Here we compare 9 films that contain nickel by their work function and density of states near the Fermi level. Every value comes from an HSE06 calculation in the unnamed plane-wave code. Before these calculations, r2SCAN relaxes the crystal structures.

| crystal | crystal structure | film | work function (eV) | DOS within 0.2 eV of the Fermi level (states/eV per atom) |
|---|---|---|---|---|
| HfGaNi(10-10) | P-62m | 17.6 Å | 4.065 | 0.3 |
| NbAl5Ni2(100) | I4/mmm | 5.9 Å | 4.508 | 0.3 |
| Ni3Ge(311) | Cu3Au type | 6.4 Å | 4.587 | 0.5 |
| NiPdSn4(101) | P4/mmm | 11.0 Å | 4.318 | 0.4 |
| CaNiGe(100) | P4/nmm | 10.3 Å | 3.251 | 0.5 |
| Ni2Cu7(10-10) | P-31m | 11.2 Å | 4.325 | 0.4 |
| Nb2Al3Ni(10-10) | P6_3/mmc | 13.3 Å | 4.142 | 0.4 |
| Ta2Ni3(110) | P4/nmm | 4.4 Å | 4.522 | 0.4 |
| Al4Ni5Cu(110) | P4/mmm | 4.1 Å | 4.673 | 0.4 |

Knowing the work function of a crystal here tells us little about its density of states near the Fermi level. With a work function of 4.508 eV against 4.522 eV, NbAl5Ni2(100) and Ta2Ni3(110) look alike, yet their densities of states near the Fermi level differ clearly: 0.3 states/eV per atom for NbAl5Ni2(100), 0.4 states/eV per atom for Ta2Ni3(110).